# Crystals that contain iodine: band gap and effective electron mass

Using GPAW at the PBEsol level, we obtained the band gap and effective electron mass of 10 crystals that contain iodine, as listed below. From the formula alone, the mean atomic mass is fixed, so it is not a computed result.

| crystal | band gap (eV) | mean atomic mass (u) | electron mass (mₑ) |
|---|---|---|---|
| KIO4 (I4_1/a) | 2.20 | 38 | 0.711 |
| KNaI2O8 (R-3m) | 2.05 | 37 | 0.596 |
| K6ICl5 (Cmmm) | 4.51 | 45 | 0.418 |
| Cs3KI2Cl2 (I4/mmm) | 4.07 | 95 | 0.387 |
| Na3I2Cl (C2/c) | 3.58 | 60 | 0.297 |
| Na6I5Cl (C2/m) | 3.49 | 67 | 0.283 |
| TlSbI4 (Cmmm) | 0.44 | 139 | 0.261 |
| Cs2Tl2I3Cl3 (R3m) | 0.53 | 116 | 0.238 |
| CsRbSnI5F (Imm2) | 0.50 | 110 | 0.218 |
| Cs2Pb2IBr5 (Cmmm) | 1.40 | 121 | 0.202 |

Of all entries, KIO4 has the largest effective electron mass (0.711 mₑ) and Cs2Pb2IBr5 the smallest (0.202 mₑ). A larger effective electron mass mostly goes together with a lower mean atomic mass. One departure from this trend involves TlSbI4 and CsRbSnI5F: although the effective electron mass of TlSbI4 is larger (0.261 mₑ versus 0.218 mₑ), its mean atomic mass, 139 u, is higher than that of CsRbSnI5F, 110 u. For the 4 entries that contain potassium, the mean effective electron mass is 0.528 mₑ, against 0.250 mₑ for the others.